### Crystals of space group P3m1 that contain sulfur compared by band gaps

Below are band gaps of 9 crystals of space group P3m1 that contain sulfur. None of the values is measured. They were computed in FLEUR with PBEsol. The structures were relaxed beforehand with PBE. Mean atomic mass is derived from the formula. It is not an output of the calculations.

| crystal | mean atomic mass (u) | band gap (eV) |
|---|---|---|
| CdHg3Se2S2 | 117.03 | 0.00 |
| Zn2Be2SeS3 | 40.49 | 1.95 |
| Zn4SeS3 | 54.58 | 1.36 |
| Mg2ZnTe2S | 66.88 | 0.50 |
| Hg2SeS | 128.05 | 0.00 |
| Zn3CdSe2S2 | 66.33 | 1.07 |
| MgZnCdS3 | 49.71 | 1.49 |
| BeHg2SeS2 | 92.21 | 0.00 |
| Mg3HgSeS3 | 56.08 | 0.71 |

Sorting by band gap roughly reverses the order by mean atomic mass. The crystals with a larger band gap mostly show a lower mean atomic mass. The trend fails for Zn3CdSe2S2 and Mg3HgSeS3. By band gap, Zn3CdSe2S2 is ahead: 1.07 eV against 0.71 eV. By mean atomic mass, the result is higher for Zn3CdSe2S2: 66.33 u against 56.08 u. Mean band gap: 1.27 eV for the 5 crystals that contain zinc, 0.18 eV for all others.